We calculated band gap, mean nearest-neighbour distance and layer spacing for 10 sheets that contain selenium. The method was PBE+D3(BJ) and the program was the unnamed code. The results are collected in the table below.

| crystal | form | band gap (eV) | mean nearest-neighbour distance (Å) | layer spacing (Å) |
|---|---|---|---|---|
| Ga6TeSe3S2 | 3 layers | 1.09 | 2.4395 | 7.96 |
| Al2SeS | 2 layers | 1.65 | 2.3834 | 8.17 |
| HfTaSe4 | 2 layers | 0.00 | 2.6137 | 6.10 |
| HfSeS | 3 layers | 0.61 | 2.5850 | 5.94 |
| Sb4Te2SeS3 | 2 layers | 0.42 | 2.7801 | 9.52 |
| Al2GaInTeSe3 | 4 layers | 0.97 | 2.4970 | 8.26 |
| Ga3In3TeSe5 | 2 layers | 1.11 | 2.5396 | 8.22 |
| In2SeS | 3 layers | 0.98 | 2.5978 | 8.23 |
| Sn4Se7S | 2 layers | 0.66 | 2.6904 | 5.99 |
| TaSe2 | 4 layers | 0.00 | 2.5943 | 6.20 |

The largest mean nearest-neighbour distance in this set belongs to Sb4Te2SeS3, and the smallest mean nearest-neighbour distance belongs to Al2SeS. Their values are 2.7801 Å and 2.3834 Å. The mean nearest-neighbour distance and the band gap tend to move in opposite directions. A crystal with a larger mean nearest-neighbour distance usually has a smaller band gap. The tendency does not hold everywhere. Take Sn4Se7S and TaSe2. The mean nearest-neighbour distance of Sn4Se7S is 2.6904 Å and that of TaSe2 is 2.5943 Å, so Sn4Se7S has the larger mean nearest-neighbour distance. Even so, the band gap of Sn4Se7S is larger than that of TaSe2, 0.66 eV compared with 0.00 eV. In2SeS has a mean nearest-neighbour distance of 2.5978 Å and TaSe2 one of 2.5943 Å, so the two are nearly equal in this respect. Their band gap tells a different story: 0.98 eV for In2SeS, 0.00 eV for TaSe2.